## Films that contain iodine and their calculated band gap and electron affinity

I used GPAW with HSE06@PBE to calculate the band gap and electron affinity of 14 films that contain iodine, and the table lists the results. The structures used here had previously been relaxed with PBEsol.

```
crystal,crystal structure,film,band gap (eV),electron affinity (eV)
Rb2Tl3I5(110),–,"15 Å, Rb at the surface",2.40,2.74
KIO3(010),P2_1/m,9.6 Å,4.63,2.67
BiSI(010),Pnma,8.3 Å,2.77,3.83
Rb2IBr(110),P4/mmm,7.1 Å,5.07,1.40
Sn2IF3(110),Cmcm,4.1 Å,3.56,2.57
BaSrPI(11-20),R3m,9.2 Å,1.96,1.74
NaInI2(010),–,"12 Å, Na at the surface",1.85,2.52
In2Tl3I5(110),–,"15 Å, In at the surface",1.43,3.91
Cs2SnI4Br2(110),Imm2,19.8 Å,1.21,5.05
CsI(001),rock salt,3.8 Å,4.73,1.28
CsRbSiI5Br(010),Imm2,11.9 Å,1.13,5.00
Rb2Na3I5(110),–,"11 Å, Rb at the surface",4.01,1.01
Na3Li3I2Cl4(110),P2/m,3.5 Å,4.63,2.25
Ba3ICl5(10-10),–,"14 Å, I at the surface",4.61,2.46
```

Among these crystals, the band gap reaches its maximum of 5.07 eV for Rb2IBr(110) and its minimum of 1.13 eV for CsRbSiI5Br(010). Where one crystal has a larger electron affinity than another, its band gap is in most cases smaller. The tendency does not hold for KIO3(010) and BaSrPI(11-20). The electron affinity is 2.67 eV for KIO3(010) and 1.74 eV for BaSrPI(11-20), so it is larger for KIO3(010), whereas the band gap of KIO3(010) (4.63 eV) is larger than that of BaSrPI(11-20) (1.96 eV). Although the electron affinity is almost equal for Sn2IF3(110) (2.57 eV) and NaInI2(010) (2.52 eV), the band gap is 3.56 eV for Sn2IF3(110) and 1.85 eV for NaInI2(010).